**Outward shift of the neighbours and gap between filled and empty levels computed for point defects in crystals that contain manganese**

Calculated values of outward shift of the neighbours and gap between filled and empty levels for 10 point defects in crystals that contain manganese follow. Method: PBE, program: unnamed code.

| crystal | crystal structure | defect | mean outward shift of neighbours (Å) | gap between filled and empty levels (eV) |
|---|---|---|---|---|
| Li2Mn3CdO8 | R-3m | Mn vacancy, cell of 27 atoms | 0.229 | 0.0 |
| MnCO3 | R-3c | C vacancy, cell of 39 atoms | 0.448 | 0.0 |
| Li4Nb3Mn3Te2O16 | Cm | Li vacancy (site 2 of 4), cell of 27 atoms | 0.138 | 0.1 |
| Mn2NiO3 | P-3m1 | Mn vacancy, cell of 47 atoms | 0.136 | 0.2 |
| K2MnPI | Ima2 | P-on-Mn antisite, cell of 30 atoms | -0.181 | 0.4 |
| MnSnO3 | R-3 | O vacancy, cell of 39 atoms | 0.027 | 0.6 |
| MnAlO3 | P-1 | O vacancy (site 3 of 3), cell of 29 atoms | 0.067 | 0.7 |
| Cs2MnTe2 | Ibam | Te vacancy, cell of 29 atoms | -0.234 | 0.8 |
| MnS | Cmc2_1 | S vacancy, cell of 31 atoms | -0.405 | 1.1 |
| MnZnS2 | Cm | Zn-on-Mn antisite, cell of 32 atoms | -0.022 | 1.2 |

The outward shift of the neighbours ranges from -0.405 Å for the S vacancy in MnS to 0.448 Å for the C vacancy in MnCO3. As a rule, the entries with larger outward shifts of the neighbours show smaller gaps between filled and empty levels. Counterexample: the O vacancy in MnAlO3, outward shift of the neighbours 0.067 Å, gap between filled and empty levels 0.7 eV, against the P-on-Mn antisite in K2MnPI, outward shift of the neighbours -0.181 Å, gap between filled and empty levels 0.4 eV. The outward shift of the neighbours is larger for the O vacancy in MnAlO3, the gap between filled and empty levels larger. Likewise, the Zn-on-Mn antisite in MnZnS2 has a larger outward shift of the neighbours than the Te vacancy in Cs2MnTe2, with -0.022 Å against -0.234 Å, but a larger gap between filled and empty levels, with 1.2 eV against 0.8 eV. The 6 crystals that contain oxygen have a mean outward shift of the neighbours of 0.174 Å, the others one of -0.211 Å.